## Table of mean nearest-neighbour distance and ionisation energy for films that contain indium

Below are the mean nearest-neighbour distance and ionisation energy of 14 films that contain indium. All values were calculated with r2SCAN+rVV10 in the unnamed code.

| crystal | crystal structure | film | mean nearest-neighbour distance (Å) | ionisation energy (eV) |
|---|---|---|---|---|
| In3SbAsP(100) | Imm2 | 8.7 Å | 2.61 | 4.91 |
| GaInAs2(11-20) | P3m1 | 10.4 Å | 2.50 | 5.27 |
| TaInO4(010) | P2/c | 11.6 Å | 1.95 | 7.33 |
| YSc2In2N5(010) | Imm2 | 4.6 Å | 2.24 | 4.05 |
| ScInO3(0001) | R-3 | 18.9 Å | 2.06 | 6.43 |
| AlInCu2O4(10-10) | P-3m1 | 10.8 Å | 1.88 | 4.88 |
| LiInSe2(010) | Pna2_1 | 12.8 Å | 2.52 | 6.31 |
| ScIn2Cu3O6(010) | C2/m | 9.8 Å | 1.89 | 4.37 |
| InGaZnO4(11-20) | R3m | 5.0 Å | 1.93 | 5.96 |
| InTlS2(100) | I4/mcm | 7.7 Å | 2.67 | 6.29 |
| In2O3(11-20) | R-3c | 8.3 Å | 2.09 | 6.86 |
| AlGaIn3P5(010) | Cm | 4.0 Å | 2.35 | 5.79 |
| InAgS2(110) | Pna2_1 | 10.6 Å | 2.42 | 6.05 |
| AlInO3(10-10) | P6_3/mmc | 8.5 Å | 1.90 | 5.94 |

We saw no clear link between the mean nearest-neighbour distance and the ionisation energy of these crystals. For the crystals that contain scandium, 3 in all, the mean ionisation energy came to 4.95 eV. The others averaged 5.96 eV.